Results for crystals that contain calcium: minimum direct gaps

The minimum direct gaps shown here for 6 crystals that contain calcium come from PW91 calculations run in FLEUR. Relaxation of the structures had been done with PBEsol in advance. Unlike the other columns, the mean atomic mass comes directly from the formula.

```
crystal    structure  minimum direct gap (eV)  mean atomic mass (u)
CaMg2Bi2       P-3m1                      0.6                101.33
Ca4Te3Se       Pm-3m                      1.6                 77.76
CaHf2PbO6     P4/mmm                      3.1                 70.03
BaCaHf2O6         Pm                      3.8                 63.04
SrCaTi2O6      I-42m                      2.3                 31.94
CaF2        fluorite                      7.7                 26.02
```

Minimum direct gap ranges from 0.6 eV for CaMg2Bi2 to 7.7 eV for CaF2. The table shows a tendency for a larger minimum direct gap to go along with a lower mean atomic mass. Against the tendency, CaHf2PbO6 has a larger minimum direct gap than SrCaTi2O6 (3.1 eV against 2.3 eV) and still a mean atomic mass that is higher, 70.03 u against 31.94 u. These results do not establish that all of the crystals can be made, and some exist only on paper.